## Calculated maximum atomic spin moment and substitution energy for iron-doped crystals

For 12 iron-doped crystals, the table gives the maximum atomic spin moment and substitution energy as calculated with r2SCAN in the unnamed plane-wave code.

| crystal | crystal structure | defect | max. spin moment of an atom (μB) | substitution energy (eV) |
|---|---|---|---|---|
| Ba3ZrHf2O9 | P4/mmm | Fe-doped, cell of 30 atoms | 3.21 | 7.84 |
| BaTiO3 | P6_3/mmc | Fe-doped, cell of 30 atoms | 3.42 | 6.59 |
| Al3Ga4As5P2 | R3m | Fe-doped, cell of 42 atoms | 3.60 | 1.68 |
| Ga3AlAs4 | P-42m | Fe-doped, −1.2% biaxial strain in the (001) plane, cell of 32 atoms | 3.51 | 1.64 |
| InP | zinc blende | Fe-doped, cell of 32 atoms | 3.60 | 1.34 |
| In6SbAs2P3 | P31m | Fe-doped, cell of 36 atoms | 3.45 | 1.27 |
| ZnAg2I4 | Pmn2_1 | Fe-doped, cell of 28 atoms | 3.51 | 1.14 |
| ThWB4 | Cmmm | Fe-doped, cell of 24 atoms | 2.74 | 0.45 |
| MnRu2Sb | Heusler | Fe-doped, cell of 32 atoms | 3.87 | 0.43 |
| HgPt5P | P4/mmm | Fe-doped, cell of 28 atoms | 3.37 | 0.31 |
| Ni2SiO4 | spinel | Fe-doped, cell of 28 atoms | 3.54 | -0.14 |
| Ni8Ge | I4/mmm | Fe-doped, cell of 27 atoms | 3.10 | -0.22 |

Of all entries, Fe-doped Ba3ZrHf2O9 shows the highest substitution energy (7.84 eV), while Fe-doped Ni8Ge shows the lowest substitution energy (-0.22 eV). In this table, the maximum atomic spin moment and the substitution energy show no clear relation. The maximum atomic spin moment hardly separates Fe-doped BaTiO3 (3.42 μB) from Fe-doped In6SbAs2P3 (3.45 μB), but the substitution energy does, with 6.59 eV against 1.27 eV. The defects are neutral, and their energies refer to atoms exchanged with the pure elements.